**Films with (100) faces: electron affinity, band gap and ionisation energy**

Tabulated are calculated electron affinity, band gap and ionisation energy (HISS, the unnamed code) for 16 films with (100) faces. Structures were relaxed beforehand with HSE06.

```
crystal         crystal structure    film  electron affinity (eV)  band gap (eV)  ionisation energy (eV)
AlAgHg2S4(100)              I-42m  14.4 Å                    4.93           2.47                   7.397
Ag3AsS4(100)               Pmn2_1  15.5 Å                    4.07           2.69                   6.758
Ga2O3(100)                   Pbcn   3.7 Å                    3.77           4.45                   8.219
SrB2C2(100)                I4/mcm  10.8 Å                    2.94           2.05                   4.983
BaY2NiO5(100)                Immm   3.7 Å                    1.39           4.13                   5.524
Sr2TiO4(100)               I4/mmm   9.7 Å                    1.28           4.02                   5.306
Zn2GaNO2(100)              Cmc2_1   4.8 Å                    2.80           3.75                   6.550
Sn2Te5(100)                  C2/m   5.8 Å                    3.44           1.72                   5.158
TeO2(100)              P2_12_12_1   8.6 Å                    3.57           4.32                   7.893
Ag2GeTeS2(100)               Imm2   4.1 Å                    3.52           2.68                   6.204
Ba2HfSe4(100)              I4/mmm  10.2 Å                    2.96           2.28                   5.248
Cd2SiSnP4(100)                I-4   5.8 Å                    3.60           1.64                   5.238
Pb3O4(100)                   Pbam  10.2 Å                    4.26           2.79                   7.046
SrS3(100)                    Aea2  10.1 Å                    2.85           2.58                   5.425
ZnP2(100)                  Pna2_1   4.6 Å                    3.07           2.57                   5.636
Zn3Hg2Se5(100)               Imm2   8.2 Å                    4.04           2.39                   6.429
```

Where the band gap is larger, the ionisation energy is usually higher too. The trend does not hold for BaY2NiO5(100) and AlAgHg2S4(100): with a larger band gap (4.13 eV against 2.47 eV), BaY2NiO5(100) has a lower ionisation energy (5.524 eV against 7.397 eV). Likewise, the larger band gap of Sr2TiO4(100) relative to Zn3Hg2Se5(100) (4.02 eV vs. 2.39 eV) coincides with a lower ionisation energy (5.306 eV vs. 6.429 eV).